# Computed density of states near the Fermi level and Fermi velocity across crystals of two elements

Calculations with r2SCAN in GPAW give the density of states near the Fermi level and Fermi velocity shown here. The set holds 10 crystals of two elements. Structure relaxation was done separately, with PBEsol. Unlike the other values, the mean atomic mass is not computed. It is read off the formula.

| crystal | structure | DOS within 0.2 eV of the Fermi level (states/eV per atom) | mean atomic mass (u) | mean Fermi velocity (×10⁵ m/s) |
|---|---|---|---|---|
| NbRh3 | Cu3Au type | 0.517 | 100.4 | 5.6 |
| TiIr3 | Cu3Au type | 0.648 | 156.1 | 4.9 |
| NiMo3 | Cu3Au type | 0.768 | 86.6 | 5.5 |
| InAu | R-3m | 0.340 | 155.9 | 13.1 |
| ZrS | P4/nmm | 0.588 | 61.6 | 5.5 |
| TiCd | P4/nmm | 0.541 | 80.1 | 3.8 |
| YS | rock salt | 0.426 | 60.5 | 9.3 |
| CoSi2 | fluorite | 0.319 | 38.4 | 8.0 |
| MoN | WC type | 0.525 | 55.0 | 6.5 |
| FeSi | rock salt | 1.018 | 42.0 | 4.6 |

Fermi velocity and density of states near the Fermi level tend to move in opposite directions. Where the Fermi velocity is higher, the density of states near the Fermi level is mostly lower. Not every crystal fits. NiMo3 has a higher Fermi velocity than TiCd (5.5 ×10⁵ m/s against 3.8 ×10⁵ m/s), but a higher density of states near the Fermi level (0.768 states/eV per atom against 0.541 states/eV per atom). FeSi has the highest density of states near the Fermi level in the table, at 1.018 states/eV per atom. CoSi2 has the lowest density of states near the Fermi level, at 0.319 states/eV per atom.